## Computed density and volume per atom of crystals that contain tungsten

Here we list density and volume per atom for 10 crystals that contain tungsten. The calculations used rev-vdW-DF2 and were run in VASP. The column for mean atomic mass is taken from the formula. No calculation was needed for it.

```
crystal           mean atomic mass (u)  density (g/cm³)  volume per atom (Å³)
WMoO6 (P2_1/m)                   46.97             6.12                12.741
WTe3O12 (Pmm2)                   47.41             6.59                11.952
WMo3S8 (Pmm2)                    60.68             5.64                17.872
VW3Se3S5 (P3m1)                  83.31             7.38                18.749
TaW2N3 (Amm2)                    98.44            15.69                10.416
WMoTe2S2 (P-6m2)                 99.85             7.78                21.310
Zr2V3W4Mo (Cmm2)                116.66            12.13                15.966
TiWTe4 (P-6m2)                  123.68             7.84                26.181
WMo3Te8 (Pm)                    124.37             8.04                25.677
W3N (P6_322)                    141.38            17.72                13.247
```

In most cases, the mean atomic mass is higher where the density is higher. This is a tendency, not a rule. One exception is TaW2N3. It has a higher density than TiWTe4 (15.69 g/cm³ against 7.84 g/cm³), but its mean atomic mass is lower (98.44 u against 123.68 u). The density of TiWTe4 is lower than that of TaW2N3, even with heavier atoms. This comes from the space they take up. The volume per atom is 26.181 Å³ for TiWTe4 and 10.416 Å³ for TaW2N3.